**Crystals of space group P-6m2: mean nearest-neighbour distance and maximum atomic spin moment**

Values of mean nearest-neighbour distance and maximum atomic spin moment for 12 crystals of space group P-6m2. They were calculated in VASP 6.6.1 with PBEsol. Mean atomic mass comes from the formula alone, not from the calculations.

\begin{tabular}{lrrr}
\hline
crystal & mean nearest-neighbour distance (Å) & max. spin moment of an atom (μB) & mean atomic mass (u) \\
\hline
ZrCo6NiGe5 & 2.42 & 0.179 & 66.7 \\
LaFeNi4 & 2.50 & 2.545 & 71.6 \\
MnGa2SnO6 & 2.01 & 3.345 & 40.9 \\
CoCu6Pt & 2.53 & 1.447 & 79.4 \\
DyFeNi4 & 2.46 & 4.664 & 75.5 \\
NdFeNi4 & 2.48 & 2.824 & 72.5 \\
Nd2NiSi3 & 2.56 & 2.954 & 71.9 \\
DyFeCo4 & 2.46 & 4.595 & 75.7 \\
TiCo2Pt2Ge & 2.49 & 1.112 & 104.8 \\
Fe6NiAg & 2.43 & 1.802 & 62.7 \\
Mn3Fe3Pb2 & 2.49 & 1.962 & 93.3 \\
Fe6SnBi & 2.51 & 2.392 & 82.8 \\
\hline
\end{tabular}

DyFeNi4 has the largest maximum atomic spin moment in the table, 4.664 μB. ZrCo6NiGe5 has the smallest maximum atomic spin moment, 0.179 μB. There is no clear link between maximum atomic spin moment and mean atomic mass here.